# A survey of Debye temperature, elastic constant C12 and Young's modulus in crystals that contain cadmium

Here we compare 9 crystals that contain cadmium in terms of their Debye temperature, elastic constant C12 and Young's modulus. The values were computed with PET-OMat-S, using UPET 0.3.1. Unlike the other columns, the mean atomic mass is not calculated but read off from the formula.

| crystal | elastic Debye temperature (K) | C12 (GPa) | mean atomic mass (u) | Young's modulus (GPa) |
|---|---|---|---|---|
| Al2CdSe4 (spinel) | 268 | 56 | 69 | 68.02 |
| HfCdN2 (I4_1/amd) | 403 | 164 | 80 | 214.18 |
| Cd5Hg2S7 (R3m) | 204 | 40 | 85 | 47.58 |
| Cd3TeS2 (P3m1) | 182 | 33 | 88 | 38.21 |
| Cd5HgSe4S2 (P3m1) | 183 | 38 | 95 | 41.71 |
| CdHg4S5 (I-4m2) | 180 | 26 | 108 | 46.24 |
| CdTe (zinc blende) | 153 | 29 | 120 | 33.85 |
| LaCd (CsCl type) | 130 | 41 | 126 | 27.69 |
| ErYCdHg (F-43m) | 187 | 50 | 142 | 66.27 |

- The Young's modulus is highest for HfCdN2 (214.18 GPa) and lowest for LaCd (27.69 GPa).
- There is a general tendency for the Debye temperature to be higher where the Young's modulus is higher.
- One exception is CdHg4S5: its Young's modulus of 46.24 GPa is higher than that of Cd3TeS2 (38.21 GPa), but its Debye temperature, 180 K, is lower than the 182 K of Cd3TeS2.